# Films that contain zirconium: work function and surface energy

Here are 13 films that contain zirconium, each with its work function and surface energy. None of these numbers is measured. They come from r2SCAN calculations that I ran in the unnamed code.

```
crystal             crystal structure    film  work function (eV)  surface energy (J/m²)
ZrTiVN3(11-20)                   P3m1   7.6 Å               2.977                  2.520
ZrTiSi2(010)                   Pmc2_1  10.3 Å               3.764                  2.398
Zr3TiN2(010)                     Amm2  15.4 Å               3.352                  2.319
Zr2AlC(10-10)                P6_3/mmc  14.2 Å               3.718                  2.298
Zr3Ti3SiGe2(10-10)              P-62m  12.1 Å               3.510                  2.252
ZrRu(110)                   CsCl type   4.6 Å               4.053                  2.099
Zr2S(11-20)                 CdI2 type   3.5 Å               3.673                  1.692
Zr2CN(110)                     P4/mmm   6.9 Å               2.772                  1.624
ZrHfNbN3(010)                    Imm2   9.0 Å               2.460                  1.595
ZrTi4N5(001)                     I4/m   6.4 Å               2.610                  1.425
ZrGeTe(100)                    P4/nmm   5.8 Å               4.346                  1.336
Zr3C2(0001)                      R-3c   8.0 Å               4.574                  1.173
Zr2AsN(110)                    P4/mmm  10.1 Å               3.718                 −0.257
```

The work function tells me little about the surface energy here. The two do not seem to be related in any clear way. If I separate the 5 crystals that contain titanium from the others, their mean surface energy comes to 2.183 J/m², compared with 1.445 J/m². I find ZrTiSi2(010) and Zr2AsN(110) close in work function (3.764 eV and 3.718 eV) but well apart in surface energy (2.398 J/m² and −0.257 J/m²).